## Calculated volume per atom, density, Grüneisen parameter and longitudinal speed of sound for crystals that contain nitrogen

The volume per atom, density, Grüneisen parameter and longitudinal speed of sound tabulated here were calculated for 11 crystals that contain nitrogen. The calculations used PET-OMAD-S and were run in UPET 0.3.1.

| crystal | volume per atom (Å³) | density (g/cm³) | Grüneisen parameter at 300 K | longitudinal speed of sound (km/s) |
|---|---|---|---|---|
| Sr6BiSbN2 (Fm-3m) | 27.3 | 5.376 | 1.2 | 4.51 |
| InBAsN (R3m) | 14.8 | 6.027 | 1.4 | 5.73 |
| ScInN2 (R3m) | 14.8 | 5.261 | 0.7 | 6.11 |
| Ca2ZnN2 (I4/mmm) | 15.6 | 3.690 | 1.1 | 6.16 |
| TaMoN (P4/nmm) | 12.1 | 13.281 | 1.5 | 6.26 |
| TiN (zinc blende) | 11.8 | 4.366 | 0.6 | 8.28 |
| ZrTiN2 (P4/mmm) | 10.7 | 6.512 | 2.1 | 8.31 |
| Sc3GaN4 (I4/mmm) | 10.8 | 5.021 | 2.7 | 8.88 |
| LiMgN (half-Heusler) | 10.2 | 2.444 | 1.4 | 9.30 |
| Al2GaN3 (I4/mmm) | 8.7 | 5.285 | 2.0 | 9.69 |
| ScB3N4 (P-43m) | 7.7 | 3.575 | 1.4 | 11.12 |

The volume per atom and the longitudinal speed of sound broadly move in opposite directions: entries whose volume per atom is larger mostly have a longitudinal speed of sound that is lower. An exception is Ca2ZnN2 compared with InBAsN: although the volume per atom of Ca2ZnN2 is larger (15.6 Å³ against 14.8 Å³), its longitudinal speed of sound is higher (6.16 km/s against 5.73 km/s). The longitudinal speed of sound ranges from 4.51 km/s for Sr6BiSbN2 up to 11.12 km/s for ScB3N4.